## The band gaps of crystals that contain nitrogen

Below you will find 16 crystals that contain nitrogen. Their band gaps were calculated with LDA, and GPAW was the program used. These calculations start from structures that had already been relaxed with PBEsol. The mean atomic mass in the table is not a calculated result. It follows directly from the chemical formula.

| crystal | mean atomic mass (u) | band gap (eV) |
|---|---|---|
| AlB2N3 (Cmc2_1) | 15.10 | 4.78 |
| P3N5 (Imm2) | 20.37 | 2.52 |
| AlGaB2N4 (Amm2) | 21.79 | 3.06 |
| GaAl3N4 (P6_3mc) | 25.84 | 3.62 |
| TiCrCN (R3m) | 31.47 | 0.00 |
| Y2Sc2AlInN6 (P2/m) | 41.13 | 0.71 |
| Y2AlGaN4 (Cm) | 41.32 | 1.33 |
| Y3AlGaN5 (Cm) | 43.35 | 0.89 |
| HfSiGe4N8 (R3m) | 43.51 | 1.93 |
| ScInN2 (Pmm2) | 46.95 | 1.31 |
| AlGaIn2N4 (P3m1) | 47.80 | 0.37 |
| AlIn2N3 (Cmc2_1) | 49.77 | 0.98 |
| HfTi2C2N (P-3m1) | 52.04 | 0.00 |
| Al2GaSbAs2N2 (P3m1) | 52.91 | 0.00 |
| GaIn2As2N (Imm2) | 77.20 | 0.00 |
| Zr3In2Pb3N2 (P-4m2) | 115.29 | 0.00 |

Next, compare band gap and mean atomic mass. In this table, a larger band gap usually goes along with a lower mean atomic mass. Exceptions do occur, such as AlIn2N3 compared with TiCrCN. With 0.98 eV against 0.00 eV, AlIn2N3 has the larger band gap, but its mean atomic mass (49.77 u) is higher than that of TiCrCN (31.47 u). Another counterexample comes from HfSiGe4N8 and Y2Sc2AlInN6. If you look at the band gap, HfSiGe4N8 has the larger value (1.93 eV against 0.71 eV). Now look at the mean atomic mass. Here HfSiGe4N8 has 43.51 u and Y2Sc2AlInN6 has 41.13 u, so the mean atomic mass of HfSiGe4N8 is higher than that of Y2Sc2AlInN6.

Measured band gaps are usually larger than those calculated with LDA.